The table below lists the formation energy and band gap of 17 crystals that contain scandium, calculated with PBEsol in Quantum ESPRESSO 7.5. The mean atomic mass column is derived from the formula of each crystal, not calculated.

| crystal | structure | formation energy (eV/atom) | mean atomic mass (u) | band gap (eV) |
|---|---|---|---|---|
| La2ScAlO6 | P4/mbm | −3.4859 | 45 | 3.43 |
| MgSc2O4 | R3m | −3.2909 | 25 | 2.93 |
| Sr2ScNbO6 | Amm2 | −3.1772 | 41 | 1.62 |
| ScTiAl2O6 | R3 | −3.1135 | 24 | 0.00 |
| MgSc3ZnAlO8 | R3m | −3.0750 | 27 | 3.80 |
| ScGa3O6 | P-3m1 | −2.3193 | 35 | 2.41 |
| Ba3Sc2S6 | I4/mmm | −2.0913 | 63 | 1.00 |
| Sc3AlN4 | P2/c | −1.8430 | 27 | 0.26 |
| Sc2AlN3 | C2/c | −1.7795 | 26 | 0.46 |
| ScCd2AsO6 | P4/mmm | −1.4555 | 44 | 0.00 |
| YSc2Ga3N6 | Pm | −1.0335 | 39 | 1.07 |
| ScInN2 | P4/nmm | −0.9565 | 47 | 0.37 |
| YSc2In3N6 | P3m1 | −0.9191 | 51 | 1.12 |
| Sc3AuRh2 | P-3m1 | −0.8949 | 90 | 0.00 |
| Sc5HfFeSb2 | Amm2 | −0.5659 | 78 | 0.00 |
| ScTi7 | P-6m2 | 0.0265 | 48 | 0.00 |
| Li3Sc | Cu3Au type | 0.2709 | 16 | 0.00 |

Crystals with a larger band gap tend to have a lower formation energy. Compare YSc2In3N6 and ScTiAl2O6: the band gap is 1.12 eV for YSc2In3N6 and 0.00 eV for ScTiAl2O6, so YSc2In3N6 has the larger band gap. Its formation energy, however, is higher: −0.9191 eV/atom against −3.1135 eV/atom.

It is known that PBEsol usually gives band gaps smaller than those measured.